Calculated surface energy and mean nearest-neighbour distance for films that contain mercury

Below are 10 films that contain mercury, each with its surface energy and mean nearest-neighbour distance as calculated with PET-OMAD-S in UPET.

```
crystal            crystal structure    film  surface energy (J/m²)  mean nearest-neighbour distance (Å)
HgSe(10-10)                 wurtzite  15.1 Å                   0.16                                 2.61
ZnCdHgTe3(11-20)                P3m1   4.5 Å                   0.19                                 2.66
MgHg2SeS2(11-20)                P3m1   4.2 Å                   0.21                                 2.39
ZnHgTeSe(11-20)                 P3m1   6.5 Å                   0.23                                 2.49
CdHgSeS(11-20)                   R3m   4.3 Å                   0.23                                 2.49
Zn2CdHgS4(11-20)                P3m1   3.9 Å                   0.28                                 2.30
Cd2HgSe2S(100)                  Imm2   8.5 Å                   0.30                                 2.54
KHg2(110)                       Imma   4.3 Å                   0.31                                 3.13
Be3HgSe2S2(11-20)                R3m   5.5 Å                   0.33                                 2.15
HgSn3(0001)                 P6_3/mmc  11.0 Å                   0.35                                 3.22
```

The surface energy ranges from 0.16 J/m² for HgSe(10-10) up to 0.35 J/m² for HgSn3(0001). Knowing the surface energy of a crystal in this table tells us little about its mean nearest-neighbour distance.